Poisson's ratio, shear modulus, maximum zone-centre phonon frequency without LO shift and longitudinal speed of sound for crystals of space group P3m1, as calculated

We list below the Poisson's ratio, shear modulus, maximum zone-centre phonon frequency without LO shift and longitudinal speed of sound of 14 crystals of space group P3m1. None of these numbers is measured: all come from PBEsol calculations run in the unnamed plane-wave code.

| crystal | Poisson's ratio | shear modulus (GPa) | max. phonon at Γ, no LO shift (cm⁻¹) | longitudinal speed of sound (km/s) |
|---|---|---|---|---|
| Cd5HgSe3S3 | 0.37 | 16.14 | 286.06 | 3.68 |
| MgZnCd2S4 | 0.36 | 19.66 | 367.02 | 4.70 |
| Zn3Cd3Se2S4 | 0.35 | 22.05 | 329.50 | 4.35 |
| Al2In4Sb5P | 0.30 | 22.93 | 401.74 | 3.93 |
| MgGeAsN | 0.29 | 34.08 | 684.05 | 5.19 |
| Al3NiCuRu | 0.36 | 51.28 | 347.88 | 6.01 |
| GaB2P3 | 0.21 | 87.94 | 751.86 | 8.17 |
| TaSi3C4 | 0.27 | 117.87 | 835.51 | 8.02 |
| Ta2V2CN | 0.28 | 131.19 | 675.75 | 6.17 |
| HfNbCN | 0.26 | 164.88 | 721.13 | 6.81 |
| Hf2WCN2 | 0.24 | 182.85 | 709.56 | 6.11 |
| Hf2TiC2N | 0.20 | 195.64 | 667.86 | 6.91 |
| TiVMo2N4 | 0.23 | 231.65 | 636.79 | 9.24 |
| TiV2MoN4 | 0.22 | 234.31 | 654.65 | 9.70 |

Of all the crystals in the table, TaSi3C4 has the highest maximum zone-centre phonon frequency without LO shift, 835.51 cm⁻¹, and Cd5HgSe3S3 the lowest, 286.06 cm⁻¹. In most of the table, the maximum zone-centre phonon frequency without LO shift falls as the Poisson's ratio rises, so that a higher Poisson's ratio tends to come with a lower maximum zone-centre phonon frequency without LO shift. TaSi3C4 and Hf2TiC2N go against the tendency. Although the Poisson's ratio of TaSi3C4 is higher (0.27 versus 0.20), its maximum zone-centre phonon frequency without LO shift is higher than that of Hf2TiC2N (835.51 cm⁻¹ versus 667.86 cm⁻¹). The mean maximum zone-centre phonon frequency without LO shift is 327.53 cm⁻¹ for the 3 crystals that contain cadmium and 644.25 cm⁻¹ for all the others.